The bulk modulus, mean nearest-neighbour distance, elastic constant C13 and shear modulus of 6 crystals that contain silicon were obtained from PBE+D3 calculations run in CP2K 2026.2, and the results are tabulated here.

| crystal | structure | bulk modulus (GPa) | mean nearest-neighbour distance (Å) | C13 (GPa) | shear modulus (GPa) |
|---|---|---|---|---|---|
| SiSnC2 | R3m | 132.5 | 1.83 | 38.7 | 95 |
| SiC | P6_3mc | 218.6 | 1.89 | 49.9 | 195 |
| SiSnC2 | P6_3mc | 157.7 | 1.96 | 49.6 | 123 |
| SiPb3 | P3m1 | 27.9 | 2.81 | 19.4 | 10 |
| ZnSiN2 | R3m | 168.6 | 1.78 | 83.6 | 88 |
| SiC | wurtzite | 218.6 | 1.89 | 47.4 | 193 |

- The shear modulus ranged from 10 GPa for SiPb3 to 195 GPa for SiC (P6_3mc).
- Crystals with a higher bulk modulus mostly had a higher shear modulus as well.
- One counterexample was ZnSiN2, whose bulk modulus of 168.6 GPa was higher than that of SiSnC2 (R3m), at 132.5 GPa. Its shear modulus, 88 GPa, was nevertheless lower than the 95 GPa found for SiSnC2 (R3m).